# Comparing Poisson's ratio and elastic constant C12 among crystals of space group P-4m2

We begin with a table of 10 crystals of space group P-4m2. It shows the Poisson's ratio and elastic constant C12 of each crystal, calculated in UPET with PET-OMat-S.

```
crystal     Poisson's ratio  C12 (GPa)
KLiSnN2               0.320      32.35
GeSn2C                0.292      47.48
Hf3TiMo8              0.362     144.54
TiSi3C4               0.305      32.63
TaPt2Mo5              0.358     172.46
Li2FeCoAs2            0.261      31.89
NiPd2RuGe2            0.390     126.89
Zr3WO8                0.281     207.46
Zr2HfWO8              0.284     211.46
MgHgS2                0.349      31.39
```

The elastic constant C12 ranges from 31.39 GPa for MgHgS2 to 211.46 GPa for Zr2HfWO8. The elastic constant C12 does not follow the Poisson's ratio in any clear way here.